### Crystals of the CdI2 type that contain oxygen: calculated minimum optical phonon frequency and lattice parameter c

What follows is a table of 8 crystals of the CdI2 type that contain oxygen with their minimum optical phonon frequency and lattice parameter c, each value calculated with rev-vdW-DF2 in VASP.

```
crystal  min. optical phonon at Γ (cm⁻¹)  c (Å)
HfO2                                 286   4.61
TaO2                                 325   4.73
GeO2                                 414   4.56
CoO2                                 459   4.18
PdO2                                 481   4.17
NiO2                                 488   4.31
PtO2                                 496   4.08
SiO2                                 544   4.54
```

The minimum optical phonon frequency ranges from 286 cm⁻¹ for HfO2 up to 544 cm⁻¹ for SiO2. The minimum optical phonon frequency and the lattice parameter c broadly run against each other here, so that a higher minimum optical phonon frequency usually comes with a smaller lattice parameter c. An example that does not follow the pattern is SiO2, whose minimum optical phonon frequency of 544 cm⁻¹ exceeds the 481 cm⁻¹ of PdO2, while the lattice parameter c of SiO2 (4.54 Å) is larger than that of PdO2 (4.17 Å). The series NiO2 488 cm⁻¹, PdO2 481 cm⁻¹, PtO2 496 cm⁻¹, in which a single element is replaced by the next one down its group, shows the minimum optical phonon frequency going up at some steps and down at others.